**Calculated density of states near the Fermi level and defect formation energy of iridium vacancies**

This entry collects the density of states near the Fermi level and defect formation energy of 6 iridium vacancies. The values are results of PBE calculations performed with SIESTA 5.4.2.

| crystal | crystal structure | defect | DOS within 0.4 eV of the Fermi level (states/eV per atom) | defect formation energy (eV) |
|---|---|---|---|---|
| LiAl2Ir | Heusler | Ir vacancy, cell of 31 atoms | 0.36 | 3.33 |
| TiIrO4 | Cmmm | Ir vacancy, cell of 23 atoms | 0.53 | 3.12 |
| TiIr3O8 | P2/m | Ir vacancy (site 1 of 2), cell of 23 atoms | 0.47 | 2.71 |
| Li2IrOsO6 | R-3 | Ir vacancy, cell of 39 atoms | 0.45 | 1.51 |
| AlIr | P3m1 | Ir vacancy (site 1 of 4), −3% biaxial strain in the (0001) plane, cell of 31 atoms | 0.53 | 1.46 |
| Ir2RuWO8 | Pmmm | Ir vacancy (site 2 of 2), cell of 23 atoms | 0.55 | 0.93 |

As a rule, the defect formation energy and the density of states near the Fermi level move in opposite directions in this table, although individual crystals may depart from this. An exception is found in the Ir vacancy in TiIrO4 and the Ir vacancy in Li2IrOsO6. The defect formation energy of the Ir vacancy in TiIrO4 is higher (3.12 eV against 1.51 eV), but its density of states near the Fermi level, at 0.53 states/eV per atom, is higher than that of the Ir vacancy in Li2IrOsO6, at 0.45 states/eV per atom. The values of defect formation energy lie between 0.93 eV, found for the Ir vacancy in Ir2RuWO8, and 3.33 eV, found for the Ir vacancy in LiAl2Ir. All defects considered are neutral. Their energies are given for atoms exchanged with the pure elements.